Below you will find 7 crystals that contain oxygen with their minimum direct gap, birefringence and electronic permittivity, all of them computed with PBE in VASP 6.6.1.

```
crystal    structure  minimum direct gap (eV)  birefringence, extraordinary less ordinary index  electronic relative permittivity
Y2Ti2O7        Fd-3m                    2.801                                            0.0000                               6.0
HfGeO4        P6_3mc                    4.486                                            0.0020                               2.3
Sc2ZnO4       spinel                    2.961                                            0.0000                               4.5
LuTaO4         I-4m2                    3.012                                           -0.1106                               4.4
HfSiO4         F-43m                    4.784                                            0.0000                               2.2
Ca2ZrPbO6     P4/mmm                    2.097                                           -0.0294                               4.9
AlPO4            I-4                    5.654                                            0.0031                               2.1
```

Looking down the columns, the crystals with the larger minimum direct gap usually have the lower electronic permittivity. Compare Y2Ti2O7 and Ca2ZrPbO6: the minimum direct gap is larger for Y2Ti2O7 (2.801 eV, against 2.097 eV), but the electronic permittivity is higher (6.0, against 4.9). The smallest minimum direct gap belongs to Ca2ZrPbO6, at 2.097 eV. The largest belongs to AlPO4, at 5.654 eV.